Films that contain magnesium: calculated surface energy and band gap

Calculations with PBE, run in GPAW, gave the surface energy and band gap of 11 films that contain magnesium, which are listed in the table.

```json
[
  {"crystal": "Mg3Br4F2(100)", "crystal structure": "I4/mmm", "film": "7.8 Å", "surface energy (J/m²)": 0.1, "band gap (eV)": 3.9},
  {"crystal": "MgCdTe2(11-20)", "crystal structure": "R3m", "film": "4.6 Å", "surface energy (J/m²)": 0.2, "band gap (eV)": 2.4},
  {"crystal": "MgTe(11-20)", "crystal structure": "wurtzite", "film": "11.5 Å", "surface energy (J/m²)": 0.3, "band gap (eV)": 2.6},
  {"crystal": "Mg3TeSeS(11-20)", "crystal structure": "P3m1", "film": "6.4 Å", "surface energy (J/m²)": 0.4, "band gap (eV)": 2.3},
  {"crystal": "Mg2As2O7(110)", "crystal structure": "C2/m", "film": "15.5 Å", "surface energy (J/m²)": 0.4, "band gap (eV)": 3.1},
  {"crystal": "SrMg2Bi2(11-20)", "crystal structure": "P-3m1", "film": "9.7 Å", "surface energy (J/m²)": 0.5, "band gap (eV)": 0.7},
  {"crystal": "Mg2Zn(10-10)", "crystal structure": "P-62m", "film": "4.6 Å", "surface energy (J/m²)": 0.8, "band gap (eV)": 0.0},
  {"crystal": "Mg3Au(0001)", "crystal structure": "P-3c1", "film": "12.9 Å", "surface energy (J/m²)": 0.8, "band gap (eV)": 0.0},
  {"crystal": "MgZn2O3(010)", "crystal structure": "Imm2", "film": "19.6 Å", "surface energy (J/m²)": 0.9, "band gap (eV)": 1.5},
  {"crystal": "MgZn2CdO4(010)", "crystal structure": "Cm", "film": "8.4 Å", "surface energy (J/m²)": 1.0, "band gap (eV)": 1.3},
  {"crystal": "MgW(100)", "crystal structure": "Cmmm", "film": "10.1 Å", "surface energy (J/m²)": 1.8, "band gap (eV)": 0.0}
]
```

On the whole, the band gap was smaller where the surface energy was higher, although the tendency was not strict. MgZn2CdO4(010) did not follow this tendency. Its surface energy was higher than that of Mg2Zn(10-10) (1.0 J/m² against 0.8 J/m²), yet its band gap was larger, at 1.3 eV against 0.0 eV. Splitting the table gave a mean surface energy of 0.3 J/m² for the 3 crystals that contain tellurium and of 0.8 J/m² for the rest.